Table of mean nearest-neighbour distance and surface energy for films that contain strontium

Here are 13 films that contain strontium. For each I give the mean nearest-neighbour distance and surface energy as I calculated them at the MACE-MPA-0 level with MACE.

<table>
<tr><th>crystal</th><th>crystal structure</th><th>film</th><th>mean nearest-neighbour distance (Å)</th><th>surface energy (J/m²)</th></tr>
<tr><td>SrBiBrO2(100)</td><td>Cmcm</td><td>11.7 Å</td><td>2.435</td><td>0.9</td></tr>
<tr><td>Sr2Pb3(100)</td><td>P4/mbm</td><td>16.9 Å</td><td>3.269</td><td>0.5</td></tr>
<tr><td>SrZrTiPbO6(100)</td><td>I-4</td><td>11.4 Å</td><td>2.070</td><td>0.8</td></tr>
<tr><td>SrNi2As2(101)</td><td>I4/mmm</td><td>11.6 Å</td><td>2.483</td><td>0.7</td></tr>
<tr><td>SrCo2As2(101)</td><td>I4/mmm</td><td>7.4 Å</td><td>2.467</td><td>0.9</td></tr>
<tr><td>SrCaSb(100)</td><td>I4/mmm</td><td>9.7 Å</td><td>3.278</td><td>0.5</td></tr>
<tr><td>SrHf2PbO6(100)</td><td>I-42m</td><td>8.6 Å</td><td>2.136</td><td>1.1</td></tr>
<tr><td>SrCaSn(010)</td><td>Pnma</td><td>7.7 Å</td><td>3.188</td><td>0.6</td></tr>
<tr><td>SrCuPbO3(100)</td><td>Imm2</td><td>7.0 Å</td><td>2.087</td><td>0.5</td></tr>
<tr><td>SrTaNO2(010)</td><td>Pmc2_1</td><td>17.2 Å</td><td>2.063</td><td>1.4</td></tr>
<tr><td>SrRuO3(001)</td><td>Pnma</td><td>11.1 Å</td><td>2.067</td><td>1.1</td></tr>
<tr><td>SrSb2O6(10-11)</td><td>P-31m</td><td>3.5 Å</td><td>2.023</td><td>0.9</td></tr>
<tr><td>SrAuSi3(100)</td><td>I4mm</td><td>4.4 Å</td><td>2.643</td><td>0.6</td></tr>
</table>

I see a general trend: a higher surface energy usually comes with a smaller mean nearest-neighbour distance. SrNi2As2(101) and SrCuPbO3(100) don't fit the trend. Although SrNi2As2(101) has the higher surface energy (0.7 J/m² versus 0.5 J/m²), its mean nearest-neighbour distance is larger: 2.483 Å against 2.087 Å. The mean nearest-neighbour distance ranges from 2.023 Å for SrSb2O6(10-11) up to 3.278 Å for SrCaSb(100).